### Calculated mean nearest-neighbour distance, density of states near the Fermi level and surface energy of films that contain platinum

We report the calculated mean nearest-neighbour distance, density of states near the Fermi level and surface energy of 12 films that contain platinum. All values come from r2SCAN runs in VASP.

\begin{tabular}{lrrrrr}
\hline
crystal & crystal structure & film & mean nearest-neighbour distance (Å) & DOS within 0.2 eV of the Fermi level (states/eV per atom) & surface energy (J/m²) \\
\hline
NiPtRu2(110) & Pmmm & 4.3 Å & 2.52 & 1.50 & 2.0 \\
BaPtGe(001) & P2\_13 & 10.1 Å & 2.64 & 0.50 & 1.0 \\
Au8Pt(001) & I4/mmm & 8.1 Å & 2.83 & 0.29 & 1.2 \\
Al3NiPtRh(110) & P4mm & 8.3 Å & 2.49 & 0.46 & 1.6 \\
PtSn4(001) & Ccce & 6.4 Å & 2.65 & 0.46 & 0.6 \\
PdPt(110) & P4/mmm & 9.7 Å & 2.73 & 1.65 & 1.9 \\
PtRu5(010) & Pmmn & 6.4 Å & 2.60 & 1.15 & 3.1 \\
CuPt(100) & C2/m & 10.6 Å & 2.56 & 0.79 & 2.0 \\
Ag2Pt3(001) & C2/m & 9.0 Å & 2.73 & 0.75 & 1.3 \\
PtRu(110) & P4/mmm & 7.6 Å & 2.61 & 1.48 & 2.6 \\
PdPtSi(100) & I-4m2 & 6.0 Å & 2.41 & 0.20 & 1.3 \\
PdPtSiGe(100) & Pmn2\_1 & 7.2 Å & 2.40 & 0.37 & 1.4 \\
\hline
\end{tabular}

With 1.65 states/eV per atom, PdPt(110) shows the highest density of states near the Fermi level. PdPtSi(100) shows the lowest, with 0.20 states/eV per atom. A higher density of states near the Fermi level mostly goes with a higher surface energy.

PtSn4(001) departs from this trend: its density of states near the Fermi level of 0.46 states/eV per atom exceeds the 0.20 states/eV per atom of PdPtSi(100), yet its surface energy of 0.6 J/m² is lower than the 1.3 J/m² of PdPtSi(100). Crystals that contain ruthenium, 3 in number, average 1.38 states/eV per atom in density of states near the Fermi level, while the rest average 0.61 states/eV per atom.